Computed densities of states near the Fermi level of crystals that contain carbon

Below you find the densities of states near the Fermi level for 8 crystals that contain carbon. The numbers are calculated values. We used r2SCAN in GPAW. Before these calculations, the structures had been relaxed with PBEsol. The mean atomic mass is not a calculated result. It follows from the formula.

```json
[
  {"crystal": "HfTa2V2C5", "structure": "Immm", "DOS within 0.2 eV of the Fermi level (states/eV per atom)": 0.349, "mean atomic mass (u)": 70.23},
  {"crystal": "NbC", "structure": "rock salt", "DOS within 0.2 eV of the Fermi level (states/eV per atom)": 0.345, "mean atomic mass (u)": 52.46},
  {"crystal": "NbSiGeC", "structure": "P3m1", "DOS within 0.2 eV of the Fermi level (states/eV per atom)": 0.328, "mean atomic mass (u)": 51.41},
  {"crystal": "SiGe2C3", "structure": "Cm", "DOS within 0.2 eV of the Fermi level (states/eV per atom)": 0.196, "mean atomic mass (u)": 34.90},
  {"crystal": "SnC2", "structure": "P-3m1", "DOS within 0.2 eV of the Fermi level (states/eV per atom)": 0.158, "mean atomic mass (u)": 47.58},
  {"crystal": "Ga2BC2", "structure": "I4/mmm", "DOS within 0.2 eV of the Fermi level (states/eV per atom)": 0.146, "mean atomic mass (u)": 34.86},
  {"crystal": "WC", "structure": "WC type", "DOS within 0.2 eV of the Fermi level (states/eV per atom)": 0.130, "mean atomic mass (u)": 97.93},
  {"crystal": "Ge9C", "structure": "Cm", "DOS within 0.2 eV of the Fermi level (states/eV per atom)": 0.054, "mean atomic mass (u)": 66.57}
]
```

The density of states near the Fermi level and the mean atomic mass do not follow each other in any clear way in this set. The highest density of states near the Fermi level belongs to HfTa2V2C5 (0.349 states/eV per atom). The lowest density of states near the Fermi level belongs to Ge9C (0.054 states/eV per atom).